Calculated surface energy, maximum atomic spin moment, electron affinity and ionisation energy of films with (100) faces

The following table gives the surface energy, maximum atomic spin moment, electron affinity and ionisation energy for 6 films with (100) faces. Every entry is the result of a PBEsol calculation performed with Quantum ESPRESSO.

| crystal | crystal structure | film | surface energy (J/m²) | max. spin moment of an atom (μB) | electron affinity (eV) | ionisation energy (eV) |
|---|---|---|---|---|---|---|
| YCrO3(100) | Pnma | 5.5 Å | 1.6 | 2.2 | 3.4 | 3.801 |
| MnSeO3(100) | Pnma | 12.0 Å | 0.5 | 4.0 | 4.5 | 5.195 |
| LiMnPO4(100) | I-4 | 4.8 Å | 0.4 | 3.9 | 2.3 | 4.572 |
| MgFeF4(100) | Cmmm | 6.7 Å | 0.5 | 3.3 | 5.3 | 5.495 |
| Li2VAlO4(100) | Pmmn | 6.1 Å | 0.7 | 1.4 | 2.4 | 2.645 |
| AlFeF5(100) | Immm | 3.6 Å | 0.5 | 3.2 | 4.7 | 5.130 |

There is a tendency, though not a strict one, for the surface energy to decrease as the maximum atomic spin moment increases. A counterexample: YCrO3(100) (maximum atomic spin moment 2.2 μB, surface energy 1.6 J/m²) and Li2VAlO4(100) (maximum atomic spin moment 1.4 μB, surface energy 0.7 J/m²). The maximum atomic spin moment of YCrO3(100) is larger, yet its surface energy is higher. No crystal in the table exceeds MnSeO3(100) in maximum atomic spin moment (4.0 μB), and none falls below Li2VAlO4(100) (1.4 μB).